### Values of volume per atom and density for crystals of the CdI2 type

We calculated volume per atom and density for 10 crystals of the CdI2 type. The method was PBE and the program was VASP. The results are collected in the table below. Unlike the other columns, the mean atomic mass was not computed. It is simply read off from the formula.

```
crystal  volume per atom (Å³)  density (g/cm³)  mean atomic mass (u)
Y2F                      22.3            4.878                 65.60
Sr2Ru                    34.5            4.431                 92.10
GaSb2                    25.8            6.710                104.41
Li2Ru                    14.5            4.397                 38.32
ScSi2                    17.4            3.217                 33.71
PtSb2                    24.8            9.805                146.20
AlGa2                    18.3            5.028                 55.48
BeTe2                    23.0            6.360                 88.07
WSe2                     23.5            8.057                113.93
Si2B                     12.0            3.082                 22.33
```

The largest volume per atom in this set belongs to Sr2Ru, and the smallest volume per atom belongs to Si2B. Their values are 34.5 Å³ and 12.0 Å³. Compare the columns for volume per atom and mean atomic mass. Where the volume per atom is larger, the mean atomic mass is mostly higher too. The tendency does not hold everywhere. Take Sr2Ru and PtSb2. The volume per atom of Sr2Ru is 34.5 Å³ and that of PtSb2 is 24.8 Å³, so Sr2Ru has the larger volume per atom. Even so, the mean atomic mass of Sr2Ru is lower than that of PtSb2, 92.10 u compared with 146.20 u.